# Calculated Young's modulus, elastic constant C11, elastic constant C44 and transverse speed of sound in crystals that contain cobalt

Here 8 crystals that contain cobalt are listed with Young's modulus, elastic constant C11, elastic constant C44 and transverse speed of sound. These values were calculated in MACE with MACE-MPA-0.

| crystal | structure | Young's modulus (GPa) | C11 (GPa) | C44 (GPa) | transverse speed of sound (km/s) |
|---|---|---|---|---|---|
| Co5Pd3SiGe3 | P3m1 | 72.21 | 249.14 | 40.3 | 1.7 |
| Co5Pd3 | P-6m2 | 181.21 | 292.68 | 50.5 | 2.6 |
| TiTaNb2Co8 | R3m | 195.70 | 321.34 | 67.3 | 2.7 |
| Fe7CoNi5Pd | P4mm | 189.18 | 282.14 | 104.5 | 2.9 |
| Al7Co4Cu3 | P3m1 | 136.32 | 179.90 | 55.0 | 3.0 |
| ErCoCuB2 | I-4m2 | 222.47 | 279.24 | 90.2 | 3.1 |
| Ti2CoO4 | spinel | 128.03 | 224.55 | 46.9 | 3.2 |
| ZrCoAs | half-Heusler | 225.54 | 308.98 | 86.2 | 3.4 |

Crystals with a higher Young's modulus mostly have a higher elastic constant C44 as well. The rule has exceptions. Compare ZrCoAs with Fe7CoNi5Pd. The Young's modulus of ZrCoAs is higher: 225.54 GPa against 189.18 GPa. The elastic constant C44 of ZrCoAs is lower: 86.2 GPa against 104.5 GPa. The Young's modulus is highest for ZrCoAs (225.54 GPa). It is lowest for Co5Pd3SiGe3 (72.21 GPa).